## Defect formation energy and maximum gap near the Fermi level of sulfur vacancies in crystals that contain sulfur from calculation

The defect formation energy and maximum gap near the Fermi level in this table belong to 12 sulfur vacancies in crystals that contain sulfur and result from calculations with PBE in Quantum ESPRESSO.

```
crystal     crystal structure                                                                               defect  defect formation energy (eV)  max. gap near the Fermi level (eV)
Cd2HgSeS2                P3m1                                           S vacancy (next to 4 Cd), cell of 23 atoms                         2.626                               0.536
As4Se3S3                    –                                     S vacancy (site 2 of 3), sheet, cell of 29 atoms                         1.010                               0.667
Cd5SeS4                   R3m                                            S vacancy (site 1 of 4), cell of 29 atoms                         2.649                               0.966
Al5AgS8                 F-43m                                           S vacancy (next to 4 Al), cell of 27 atoms                         3.437                               1.207
MgS                 rock salt                                                          S vacancy, cell of 31 atoms                         4.174                               1.267
AlGaS3                   C2/m                                  S vacancy (next to 3 Al and 1 Ga), cell of 29 atoms                         2.376                               1.273
Zn3Cd2S5                  R3m                                            S vacancy (site 5 of 5), cell of 29 atoms                         3.459                               1.328
Zn3CdSeS3                  Cm   S vacancy (site 3 of 3), +1.6% biaxial strain in the (001) plane, cell of 31 atoms                         3.043                               1.329
ZnS                    P6_3mc  S vacancy (site 1 of 2), +2.4% biaxial strain in the (0001) plane, cell of 31 atoms                         3.595                               1.564
Zn5SeS4                   I-4                                                          S vacancy, cell of 29 atoms                         3.551                               1.874
Al4SiGeS10             Pmn2_1                                            S vacancy (site 4 of 8), cell of 31 atoms                         0.654                               1.916
CaS                    I4/mmm                 S vacancy, −1.5% biaxial strain in the (001) plane, cell of 31 atoms                         0.416                               2.086
```

In this table the defect formation energy does not follow the maximum gap near the Fermi level in any clear way. The maximum gap near the Fermi level is largest for the S vacancy in CaS, at 2.086 eV, and smallest for the S vacancy in Cd2HgSeS2, at 0.536 eV.